# Crystals of two elements compared by maximum atomic spin moment, Fermi velocity and degree of spin polarisation near the Fermi level

All values in the table are calculated. They cover the maximum atomic spin moment, Fermi velocity and degree of spin polarisation near the Fermi level of 14 crystals of two elements and come from PBE runs in Quantum ESPRESSO.

| crystal | structure | max. spin moment of an atom (μB) | mean Fermi velocity (×10⁵ m/s) | degree of spin polarisation (%) |
|---|---|---|---|---|
| MnCo3 | Pmmm | 1.6 | 2.00 | 2.2 |
| GaNi3 | Cu3Au type | 0.3 | 2.32 | 48.6 |
| Ni2Pd | P-3m1 | 0.8 | 2.43 | 78.3 |
| NiPd | P4/mmm | 0.8 | 2.70 | 77.9 |
| CoCu3 | Pmmm | 1.6 | 2.94 | 64.7 |
| Co3B | P-3m1 | 1.8 | 2.99 | 50.2 |
| CrPd3 | R-3m | 1.1 | 3.16 | 25.2 |
| Co3Mo | P-6m2 | 1.8 | 3.17 | 40.9 |
| MnPd3 | Cu3Au type | 4.0 | 3.44 | 14.8 |
| ZrCo | CsCl type | 1.0 | 3.80 | 16.7 |
| FeCo | Imma | 2.7 | 3.90 | 57.0 |
| MnZn3 | P-6m2 | 2.5 | 4.16 | 12.8 |
| CoAg3 | P-6m2 | 1.9 | 4.20 | 61.4 |
| MnAu2 | I4/mmm | 3.9 | 7.91 | 5.7 |

- MnAu2 has the highest Fermi velocity in the table (7.91 ×10⁵ m/s), and MnCo3 the lowest Fermi velocity (2.00 ×10⁵ m/s).
- On the whole, the maximum atomic spin moment is larger where the Fermi velocity is higher.
- Compare ZrCo and Co3B: 3.80 ×10⁵ m/s against 2.99 ×10⁵ m/s for the Fermi velocity, but 1.0 μB against 1.8 μB for the maximum atomic spin moment, so the maximum atomic spin moment of ZrCo is smaller despite its higher Fermi velocity.
- CoAg3 and MnPd3 go against the tendency too. Although the Fermi velocity of CoAg3 (4.20 ×10⁵ m/s) is higher than that of MnPd3 (3.44 ×10⁵ m/s), the maximum atomic spin moment of CoAg3 (1.9 μB) is smaller than that of MnPd3 (4.0 μB).
- Splitting the table, the 3 crystals that contain nickel give a mean Fermi velocity of 2.48 ×10⁵ m/s, the remainder 3.79 ×10⁵ m/s.